Calculated formation energy, effective hole mass and minimum direct gap of crystals that contain barium

The formation energy, effective hole mass and minimum direct gap of 7 crystals that contain barium were obtained from r2SCAN calculations run in GPAW, and the results are tabulated here. The mean atomic mass in the table was not a result of the calculations but followed from the formula.

```
crystal     structure  mean atomic mass (u)  formation energy (eV/atom)  hole mass (mₑ)  minimum direct gap (eV)
Cs2BaV4O12     P4/mmm                    42                     −2.6709            2.88                      3.1
BaClF          P4/nmm                    64                     −3.6129            1.67                      6.0
BaAl2SnO6       I-42m                    41                     −2.5319            1.18                      1.4
BaAg2S2        I4/mmm                    83                     −1.0339            0.95                      1.4
BaTi3Pb2O9       Cmmm                    56                     −2.7859            0.64                      2.1
BaAu2O2      I4_1/amd                   113                     −1.2160            0.47                      2.0
BaLiSb          P-6m2                    89                     −1.0852            0.22                      1.0
```

No crystal in the table had a minimum direct gap above that of BaClF, which was 6.0 eV, or below that of BaLiSb, which was 1.0 eV. Where the formation energy was higher, the minimum direct gap was usually smaller. The tendency did not hold for Cs2BaV4O12 and BaTi3Pb2O9. Cs2BaV4O12 had a formation energy of −2.6709 eV/atom and a minimum direct gap of 3.1 eV, while BaTi3Pb2O9 had −2.7859 eV/atom and 2.1 eV, so the higher formation energy came with the larger minimum direct gap. Some of these crystals exist only on paper, and calculations of this kind could not show whether all of them can be made.